The table below holds formation energy and density of states near the Fermi level for 12 crystals that contain copper. All values were calculated with PBEsol using GPAW 26.7.0.

```
crystal      structure  formation energy (eV/atom)  DOS within 0.2 eV of the Fermi level (states/eV per atom)
AlCd2Cu             Pm                        0.01                                                       0.23
Al6Cu3Pt            Pm                       -0.38                                                       0.27
LiIn2Cu          F-43m                       -0.03                                                       0.27
Y2CuAuSb4        P-4m2                       -0.69                                                       0.30
Mn2CuAgAs2       P-4m2                        0.07                                                       0.30
Ga2CuSn           Pmm2                        0.03                                                       0.31
CuSbTe2           R-3m                       -0.03                                                       0.34
Al2NiCu2Ag3       Amm2                       -0.10                                                       0.35
NiCu3           I4/mmm                        0.02                                                       0.47
CuIrW2            Pmm2                        0.01                                                       0.64
Al2Ni2CuIr       P-4m2                       -0.08                                                       0.73
Co3Cu3Sn2         Pmm2                        0.04                                                       0.91
```

Range of density of states near the Fermi level: from 0.23 states/eV per atom for AlCd2Cu to 0.91 states/eV per atom for Co3Cu3Sn2. Checked formation energy against density of states near the Fermi level: no clear connection in these data. Caveat: some of these crystals exist only on paper, and calculations of this kind do not show which of them can be made.